The table lists elastic constant C13 and mean nearest-neighbour distance for 12 crystals of space group R3m, calculated with MACE-MPA-0 in MACE.

| crystal | C13 (GPa) | mean nearest-neighbour distance (Å) |
|---|---|---|
| AlIn4As5 | 32.8 | 2.61 |
| Zn5Te4S | 26.0 | 2.59 |
| Ti2NiPtSn2 | 92.5 | 2.58 |
| LiGaAsI | 16.6 | 2.56 |
| Co3PtRh | 118.3 | 2.53 |
| Zn3Cd2Se2S3 | 34.2 | 2.45 |
| CuSiAsS | 35.0 | 2.24 |
| TaNb2MoC3 | 196.5 | 2.18 |
| AlIn4N5 | 75.4 | 2.09 |
| AlInHgO4 | 106.6 | 2.03 |
| Al2Ga2AsN3 | 90.7 | 2.02 |
| Al4BiAs3O12 | 16.7 | 1.85 |

The elastic constants C13 do not follow the mean nearest-neighbour distances in any recognisable pattern. Of all entries, TaNb2MoC3 has the highest elastic constant C13 (196.5 GPa) and LiGaAsI the lowest elastic constant C13 (16.6 GPa). The mean nearest-neighbour distance hardly differs between Ti2NiPtSn2 and LiGaAsI, at 2.58 Å and 2.56 Å, while the elastic constant C13 is 92.5 GPa for Ti2NiPtSn2 and 16.6 GPa for LiGaAsI.